## Table of lattice parameter a, density and elastic constant C44 for crystals with the Heusler structure

We list 12 crystals with the Heusler structure in the table below. Each row shows the lattice parameter a, density and elastic constant C44 of one crystal. These values were computed with PET-OMat-S in UPET.

```
crystal	a (Å)	density (g/cm³)	C44 (GPa)
Al2FeRh	5.8707	6.98	108.68
Ni2AuSn	6.1893	12.13	61.53
Mn2ReSi	5.7554	11.29	114.13
ZnNi2Si	5.6876	7.61	75.22
AlNi2Ag	5.9396	8.00	63.75
LiNi2Ge	5.6662	7.19	98.92
MnNi2Si	5.6819	7.26	91.75
MnAg2Sn	6.6885	8.64	36.05
MgCdAg2	6.7192	7.72	46.40
Ti2CuMo	6.2271	7.02	58.66
NbCo2Ag	6.0490	9.56	92.59
MgCd2Ag	6.8459	7.39	35.84
```

The elastic constant C44 ranges from 35.84 GPa for MgCd2Ag to 114.13 GPa for Mn2ReSi. The table shows a tendency. The elastic constant C44 mostly falls as the lattice parameter a grows. Al2FeRh and MnNi2Si form an exception. Al2FeRh has the larger lattice parameter a of the two, with 5.8707 Å against 5.6819 Å. Its elastic constant C44, however, is higher, with 108.68 GPa against 91.75 GPa. 5 crystals in the table contain silver. Their mean elastic constant C44 is 54.93 GPa. The mean for the other crystals is 86.98 GPa.